The following 9 films with (110) faces were calculated with PBE in SIESTA, and the table gives their work function, maximum atomic spin moment and density of states near the Fermi level. The calculations were performed on structures previously relaxed with PBEsol.

```
crystal         crystal structure    film  work function (eV)  max. spin moment of an atom (μB)  DOS within 0.2 eV of the Fermi level (states/eV per atom)
MnZn(110)               CsCl type  12.5 Å                 4.4                              3.56                                                      0.712
Fe2CoNi(110)               P4/mmm   8.1 Å                 4.6                              2.97                                                      0.726
FeCo(110)               CsCl type   6.0 Å                 4.7                              2.90                                                      0.763
Fe2CoNiB2(110)               Fmm2   5.3 Å                 4.3                              2.84                                                      0.774
TiCo2Sn(110)              Heusler   4.2 Å                 3.9                              0.00                                                      0.905
Fe3Ni2(110)                  C2/m   3.7 Å                 4.2                              2.91                                                      1.027
CoPt(110)                  P4/mmm   9.4 Å                 4.9                              2.02                                                      1.391
NiAg(110)               CsCl type   8.5 Å                 4.5                              0.48                                                      1.396
CoRu(110)                  P4/mmm  10.8 Å                 4.6                              1.03                                                      1.601
```

In this table the maximum atomic spin moment is largest for MnZn(110) and smallest for TiCo2Sn(110), with values of 3.56 μB and 0.00 μB. There is a tendency for the maximum atomic spin moment to be smaller in crystals whose density of states near the Fermi level is higher, with some exceptions. The tendency does not hold for Fe3Ni2(110) compared with Fe2CoNiB2(110). With a higher density of states near the Fermi level (1.027 states/eV per atom, against 0.774 states/eV per atom for Fe2CoNiB2(110)), Fe3Ni2(110) has a larger maximum atomic spin moment, 2.91 μB against 2.84 μB. Averaged over the 4 crystals that contain iron, the maximum atomic spin moment is 2.91 μB, against 1.42 μB for the remaining crystals. The density of states near the Fermi level of CoPt(110) (1.391 states/eV per atom) is close to that of NiAg(110) (1.396 states/eV per atom), while their maximum atomic spin moments differ markedly: 2.02 μB against 0.48 μB.